Band gaps of crystals of space group Pmm2

For 7 crystals of space group Pmm2, the band gaps were computed at the G0W0@PBE level in VASP 6.6.1 and are listed here. All calculations started from structures that had been relaxed with rev-vdW-DF2. The mean atomic mass needed no calculation beyond the formula.

```
crystal    mean atomic mass (u)  band gap (eV)
Ga2B2AsN3                 34.75          1.861
WMo3Se8                   91.95          1.161
WMo3S8                    60.68          1.282
Ge4Se3S                   69.94          0.677
WMo3Te8                  124.37          0.974
Al2B2AsN3                 24.07          1.748
NbReW2S8                  75.27          1.103
```

Crystals with a higher mean atomic mass mostly had a smaller band gap, though not in every case. Comparing WMo3Se8 with Ge4Se3S gave an exception. WMo3Se8 had a higher mean atomic mass, 91.95 u against 69.94 u, and still a band gap that was larger, 1.161 eV against 0.677 eV.